Each of the 15 crystals of three elements in the table has its formation energy and elastic constant C13 from a calculation with PET-OMat-S, run in UPET.

| crystal | formation energy (eV/atom) | C13 (GPa) |
|---|---|---|
| AlCu3Ag (R3m) | 0.0064 | 80 |
| Al4GaCo5 (P4/mmm) | -0.5401 | 139 |
| Mg2Mn2N (P4/mmm) | -0.0043 | 40 |
| Na3CuI4 (R-3m) | -1.0040 | 13 |
| YScN2 (P-3m1) | -1.8270 | 77 |
| Al4GeC2 (R3m) | 0.1120 | 58 |
| MgIn3Pt2 (R3m) | -0.5548 | 70 |
| Cu6PtIr (P-6m2) | 0.0090 | 115 |
| Cu3AgPt2 (P3m1) | -0.0724 | 104 |
| MnFeW2 (P4/mmm) | 0.1361 | 223 |
| Cr2AsP (P-6m2) | -0.2659 | 62 |
| ZrV6N7 (R-3) | -1.1240 | 182 |
| TiCo6Si6 (P6/mmm) | -0.5659 | 118 |
| CoNi2Cu (P3m1) | 0.0498 | 109 |
| Fe3Pd3Pt2 (P-4m2) | -0.1305 | 110 |

The elastic constant C13 does not follow the formation energy in any clear way within this set. Of all entries, MnFeW2 shows the highest elastic constant C13 and Na3CuI4 the lowest elastic constant C13.